The volume per atom, bulk modulus, shear modulus and Poisson's ratio of 11 crystals of space group Amm2, calculated at the PBEsol level with the unnamed plane-wave code, are listed in the table.

\begin{tabular}{lrrrr}
\hline
crystal & volume per atom (Å³) & bulk modulus (GPa) & shear modulus (GPa) & Poisson's ratio \\
\hline
Ta5Mo3N8 & 10.22 & 366 & 188.79 & 0.28 \\
TiW2CN2 & 9.99 & 355 & 252.38 & 0.21 \\
TaNbVN3 & 9.94 & 343 & 240.95 & 0.22 \\
ZrNb3CN3 & 11.01 & 296 & 173.34 & 0.26 \\
ZrHfTi2N2 & 13.70 & 206 & 112.87 & 0.27 \\
Al4SiSnO10 & 10.15 & 197 & 95.88 & 0.29 \\
TiNbSi4 & 14.27 & 154 & 101.87 & 0.23 \\
ScTaPb2O6 & 13.60 & 120 & 52.90 & 0.31 \\
Al4SbAs3 & 24.35 & 66 & 36.25 & 0.27 \\
MgZnCd2Se4 & 26.09 & 53 & 17.54 & 0.35 \\
Sr2NbBiO6 & 22.87 & 40 & 10.59 & 0.38 \\
\hline
\end{tabular}

The largest volume per atom is found for MgZnCd2Se4 (26.09 Å³), the smallest for TaNbVN3 (9.94 Å³). A higher shear modulus is generally accompanied by a smaller volume per atom, although the trend is not strict. This tendency is not followed by ZrNb3CN3 and Al4SiSnO10. Although the shear modulus of ZrNb3CN3 is higher (173.34 GPa against 95.88 GPa), its volume per atom of 11.01 Å³ is larger than the 10.15 Å³ of Al4SiSnO10. The mean volume per atom is 10.97 Å³ for the 5 members that contain nitrogen and 18.55 Å³ for the remainder of the set.